## Calculated defect formation energy and maximum shift of a host atom for aluminium vacancies

Using the unnamed code and the PBEsol method, we computed the defect formation energy and maximum shift of a host atom for 19 aluminium vacancies, and the table gathers them in one place.

| crystal | crystal structure | defect | defect formation energy (eV) | max. shift of a host atom (Å) |
|---|---|---|---|---|
| TiAl3O6 | R3 | Al vacancy (site 3 of 3), cell of 39 atoms | 0.649 | 0.254 |
| TiAl2 | Cmmm | Al vacancy (site 1 of 3), cell of 35 atoms | 1.399 | 0.084 |
| Al10Co3PtRh | Pm | Al vacancy (site 6 of 10), cell of 29 atoms | 1.982 | 0.354 |
| AlGa2InSb4 | Pmm2 | Al vacancy, cell of 31 atoms | 2.077 | 0.417 |
| Ti3AlN4 | P3m1 | Al vacancy, cell of 31 atoms | 2.707 | 0.846 |
| Al2In3As5 | R3m | Al vacancy (site 2 of 2), cell of 39 atoms | 3.170 | 2.112 |
| Ti2AlN | Cmcm | Al vacancy, −0.5% biaxial strain in the (10-10) plane, cell of 31 atoms | 3.259 | 0.050 |
| Nb3AlC2 | P6_3/mmc | Al vacancy, cell of 47 atoms | 3.294 | 0.074 |
| NbAlCo2 | Heusler | Al vacancy, cell of 31 atoms | 3.609 | 0.049 |
| Al6Co3NiRu2 | Pmmm | Al vacancy (next to 6 Al, 4 Co and 4 Ru), cell of 23 atoms | 4.271 | 0.070 |
| Al2AsP | Pmn2_1 | Al vacancy (next to 3 As and 1 P), cell of 31 atoms | 4.395 | 0.215 |
| NaLiAl2Se4 | C222_1 | Al vacancy (site 1 of 2), cell of 31 atoms | 4.397 | 1.689 |
| Al3CoRhRu | Amm2 | Al vacancy (next to 6 Al, 2 Co, 2 Rh and 4 Ru), cell of 23 atoms | 4.427 | 0.076 |
| Al4GaIn7N12 | P3m1 | Al vacancy (site 1 of 2), cell of 23 atoms | 8.216 | 0.371 |
| Ba2TaAlO6 | Fm-3m | Al vacancy, cell of 39 atoms | 12.227 | 0.091 |
| Al4SnO8 | C2/m | Al vacancy (4-fold site), cell of 25 atoms | 12.396 | 0.269 |
| Al3GaO6 | Cm | Al vacancy (site 2 of 3), cell of 29 atoms | 12.396 | 0.145 |
| Sc2AlInO6 | R3 | Al vacancy, cell of 39 atoms | 12.504 | 0.299 |
| AlSi2O6 | C222 | Al vacancy, cell of 35 atoms | 14.800 | 0.147 |

The highest defect formation energy belongs to the Al vacancy in AlSi2O6 (14.800 eV), while the Al vacancy in TiAl3O6 has the lowest (0.649 eV). In this table, the maximum shift of a host atom and the defect formation energy show no clear relation to each other. If we separate the 6 crystals that contain oxygen from the rest, the mean defect formation energy comes to 10.829 eV for that group and 3.631 eV for the others. The defects are neutral, and the energies listed assume that atoms are exchanged with the pure elements.